For 6 crystals that contain oxygen, the maximum atomic spin moment, maximum zone-centre phonon frequency without LO shift and minimum optical phonon frequency given below were calculated with PBEsol using VASP 6.6.1.

| crystal | max. spin moment of an atom (μB) | max. phonon at Γ, no LO shift (cm⁻¹) | min. optical phonon at Γ (cm⁻¹) |
|---|---|---|---|
| Gd2TeO2 (I4/mmm) | 6.8 | 490.03 | 69.8 |
| MnSiO3 (R-3) | 4.3 | 760.99 | 173.2 |
| CrCuSO (Pm) | 2.7 | 556.75 | 53.9 |
| TaVO4 (I-4m2) | 1.8 | 639.33 | 98.5 |
| Sr3NiO4 (Pm-3m) | 1.5 | 348.72 | -296.2 |
| Li2CuO2 (Immm) | 0.5 | 623.22 | 237.9 |

The maximum atomic spin moment ranges from 0.5 μB for Li2CuO2 to 6.8 μB for Gd2TeO2. Across the table, the maximum atomic spin moment and the minimum optical phonon frequency vary without a recognizable connection.

Following common practice, the table gives imaginary phonon frequencies as negative numbers. A structure with such a frequency is not stable in the form shown.